The density and volume per atom given here for 12 crystals of space group Amm2 are results of PBE calculations carried out with SIESTA. Unlike the other values, the mean atomic mass is obtained from the formula alone.

```
crystal      density (g/cm³)  mean atomic mass (u)  volume per atom (Å³)
SiC                      3.0                  20.0                11.199
MgV2SnO8                 4.2                  31.1                12.424
MgNb2SnO8                4.5                  38.1                14.183
CsPbBr3                  4.6                 116.0                41.706
AlNi                     5.7                  42.8                12.447
MgTa2SnO8                6.2                  52.7                14.115
HfTi4Nb5Si6              6.5                  62.7                16.031
BaZr2PbO6                6.9                  62.3                15.044
Ti2Co3Mo3                8.3                  70.0                14.022
TaNb4N5                  9.4                  62.3                10.969
PdRu5SiGe2               9.9                  87.2                14.610
Cu2Ag3AuSn2             10.3                 110.6                17.899
```

The volume per atom ranges from 10.969 Å³ for TaNb4N5 to 41.706 Å³ for CsPbBr3. Where the volume per atom is larger, the mean atomic mass is usually higher too. This does not hold for MgNb2SnO8 and TaNb4N5. The volume per atom of MgNb2SnO8 is larger, 14.183 Å³ against 10.969 Å³, while its mean atomic mass is lower, 38.1 u against 62.3 u. The volume per atom does not change monotonically in the series MgV2SnO8 12.424 Å³, MgNb2SnO8 14.183 Å³, MgTa2SnO8 14.115 Å³, although only one element is replaced down its group.